### Computed net spin moment per atom, degree of spin polarisation near the Fermi level and density of states near the Fermi level for crystals of four elements

The following table contains calculated net spin moment per atom, degree of spin polarisation near the Fermi level and density of states near the Fermi level for 8 crystals of four elements. The calculations were done with RPBE in Quantum ESPRESSO. The structures used here are those obtained from an earlier relaxation with PBE. The mean atomic mass in the table is not a result of the calculations but follows directly from the chemical formula.

```
crystal	net moment per atom (μB)	mean atomic mass (u)	degree of spin polarisation (%)	DOS within 0.2 eV of the Fermi level (states/eV per atom)
MnFe3CoPd3 (Pmm2)	1.90	75.1	66.77	0.857
Zr2VRu3Si3 (Amm2)	0.14	69.0	22.68	0.622
Zr2VIr3Si3 (Amm2)	0.16	99.4	9.61	0.542
Zr2VPd3Si3 (Amm2)	0.10	70.8	17.06	0.472
TiCrMoN3 (P3m1)	0.36	39.6	20.47	0.460
ZrTiCrN3 (P3m1)	0.36	38.9	4.08	0.399
HfTiCrN3 (P3m1)	0.34	53.4	4.19	0.396
RbVCuN2 (P-4m2)	0.20	45.6	84.45	0.336
```

The densities of states near the Fermi level show no clear dependence on the degrees of spin polarisation near the Fermi level in this table. Of the crystals in the table, 4 contain zirconium. Their mean degree of spin polarisation near the Fermi level is 13.36 %, while that of the others is 43.97 %.